## Computed band gap and surface energy across films with (110) faces that contain nitrogen

Listed here are 13 films with (110) faces that contain nitrogen with their band gap and surface energy, each obtained from a PBEsol calculation in VASP.

\begin{tabular}{lrrrr}
\hline
crystal & crystal structure & film & band gap (eV) & surface energy (J/m²) \\
\hline
CuSi2N3(110) & Cmc2\_1 & 4.7 Å & 2.856 & 1.57 \\
Ti2N2O(110) & Cmc2\_1 & 20.5 Å & 2.066 & 1.21 \\
GaN(110) & zinc blende & 4.9 Å & 1.288 & 2.02 \\
Sc3InN4(110) & P4/mmm & 4.5 Å & 1.094 & 1.16 \\
YSc4N5(110) & I4/m & 5.1 Å & 1.087 & 2.14 \\
InAlN2(110) & I-42d & 10.0 Å & 1.017 & 1.92 \\
YN(110) & rock salt & 3.4 Å & 0.847 & 1.77 \\
YSc3InN5(110) & I4mm & 4.6 Å & 0.826 & 1.07 \\
Sc3AlInN5(110) & I4mm & 8.9 Å & 0.818 & 1.05 \\
TaMo2SbN2(110) & P4mm & 4.4 Å & 0.000 & 1.06 \\
SrZn2N2(110) & P2/m & 5.1 Å & 0.000 & 0.20 \\
Hf3C2N(110) & I4/mmm & 9.1 Å & 0.000 & 1.83 \\
Ta3Mo3N4(110) & P4mm & 8.5 Å & 0.000 & 2.29 \\
\hline
\end{tabular}

Similar band gaps do not mean similar surface energies, as Sc3InN4(110) and YSc4N5(110) show with 1.094 eV and 1.087 eV against 1.16 J/m² and 2.14 J/m². No clear connection between band gap and surface energy appears in these results.